Computed values for crystals of two elements: product of resistivity and mean free path, Drude plasma energy and volume per atom

Calculations with PBEsol in GPAW gave the product of resistivity and mean free path, Drude plasma energy and volume per atom of 9 crystals of two elements. The table below shows the results.

```
crystal   structure  resistivity × mean free path (×10⁻¹⁶ Ω m²)  Drude plasma energy (eV)  volume per atom (Å³)
YAs       rock salt                                      55.443                     2.553                23.715
RbNa      CsCl type                                      28.728                     3.386                58.569
CaSn           Cmcm                                      25.567                     3.098                29.404
CaGa           Cmcm                                      17.871                     4.288                24.990
Al2Mo        P4/mmm                                      15.379                     3.831                18.744
LuPt3    Cu3Au type                                      10.241                     4.923                16.353
CoSi2      fluorite                                       9.275                     6.419                12.597
MgIn           R-3m                                       9.221                     8.503                22.792
NaGe3    Cu3Au type                                       6.450                     9.666                18.892
```

The table shows a tendency. The larger the product of resistivity and mean free path, the larger the volume per atom, in most cases. The tendency does not hold for YAs and CaSn. The product of resistivity and mean free path of YAs is larger: 55.443 ×10⁻¹⁶ Ω m² against 25.567 ×10⁻¹⁶ Ω m². But its volume per atom is smaller: 23.715 Å³ against 29.404 Å³.